Below are the maximum shift of a host atom and density of states near the Fermi level for 7 point defects in crystals that contain strontium. I computed every value with PBEsol in VASP 6.6.1.

```
crystal    crystal structure                                                                  defect  max. shift of a host atom (Å)  DOS within 0.4 eV of the Fermi level (states/eV per atom)
SrMn2As2               P-3m1                                            Mn vacancy, cell of 29 atoms                           0.11                                                       0.77
SrCa3Mg8                P3m1                              Mg vacancy (site 4 of 4), cell of 35 atoms                           0.07                                                       0.71
SrYPb6                 Fm-3m                                     Sr-on-Pb antisite, cell of 32 atoms                           0.28                                                       0.46
Sr2Lu2P2C              P-6m2  C vacancy, −0.75% biaxial strain in the (0001) plane, cell of 27 atoms                           0.12                                                       0.40
SrAg2Si2              I4/mmm                                            Si vacancy, cell of 24 atoms                           0.07                                                       0.35
SrCu2As2              I4/mmm                                     As-on-Cu antisite, cell of 25 atoms                           0.23                                                       0.33
SrIrP                  P2_13                                            Ir vacancy, cell of 23 atoms                           0.09                                                       0.31
```

I find no clear relation between the density of states near the Fermi level and the maximum shift of a host atom in this table.